### Calculated surface energy and mean nearest-neighbour distance for films with (001) faces

The table below lists surface energy and mean nearest-neighbour distance for 16 films with (001) faces, calculated with PBE in SIESTA.

| crystal | crystal structure | film | surface energy (J/m²) | mean nearest-neighbour distance (Å) |
|---|---|---|---|---|
| Cu(001) | fcc | 7.1 Å | 1.788 | 2.5396 |
| KMnS2(001) | C2/c | 12.2 Å | 0.561 | 2.4596 |
| TiCu(001) | P4/nmm | 5.9 Å | 2.943 | 2.5870 |
| In(001) | fcc | 9.5 Å | 0.370 | 3.3720 |
| TiN(001) | rock salt | 19.1 Å | 1.386 | 2.0909 |
| InN(001) | rock salt | 13.9 Å | 0.797 | 2.3463 |
| W2Mo(001) | I4/mmm | 14.2 Å | 4.237 | 2.7018 |
| IrO2(001) | rutile | 6.3 Å | 2.308 | 1.9218 |
| RuSi(001) | P2_13 | 7.0 Å | 2.242 | 2.4419 |
| MgZn2O3(001) | Immm | 9.0 Å | 1.800 | 2.0747 |
| Al(001) | fcc | 4.0 Å | 1.069 | 2.8608 |
| NbC(001) | rock salt | 13.4 Å | 1.463 | 2.1865 |
| VPt2(001) | Immm | 4.2 Å | 2.486 | 2.7354 |
| NaLuO2(001) | I4_1/amd | 7.5 Å | 0.868 | 2.2247 |
| ScN(001) | rock salt | 11.3 Å | 1.277 | 2.2097 |
| ScAlO3(001) | C2/m | 11.5 Å | 1.625 | 1.8306 |

The surface energy does not follow the mean nearest-neighbour distance in any evident way here.